For 20 crystals of space group P4/mmm that contain oxygen, the table lists band gaps as calculated at the HSEsol level in VASP. The crystal structures were relaxed beforehand with PBEsol. The mean atomic mass is not a calculated result but follows directly from the formula.

\begin{tabular}{lrr}
\hline
crystal & mean atomic mass (u) & band gap (eV) \\
\hline
Sr2CeSnO6 & 53 & 4.5 \\
Ba2YTaO6 & 64 & 4.0 \\
K2NbSbO6 & 39 & 1.9 \\
Ba2FeMoO6 & 52 & 0.0 \\
Sr2ZrTiO6 & 41 & 3.2 \\
KLaHf2O6 & 63 & 4.9 \\
KRu2BiO6 & 55 & 0.0 \\
Mg2SO & 24 & 4.5 \\
Sr2FeRuO6 & 43 & 0.0 \\
Ca6GeSnO2 & 46 & 0.4 \\
Na2NbSbO6 & 36 & 2.4 \\
Sr3HfTi2O9 & 45 & 3.2 \\
Li2NbSbO6 & 32 & 2.6 \\
Ca2SeO & 44 & 3.1 \\
KLaSn2O6 & 51 & 3.0 \\
Ba2NbFeO6 & 52 & 0.0 \\
Sr2TiPbO6 & 53 & 1.6 \\
ScNbPb2O6 & 65 & 2.3 \\
SrFeCO2 & 37 & 0.0 \\
Ba2CeSnO6 & 63 & 4.3 \\
\hline
\end{tabular}

In this set, knowing the band gap of a crystal tells little about its mean atomic mass.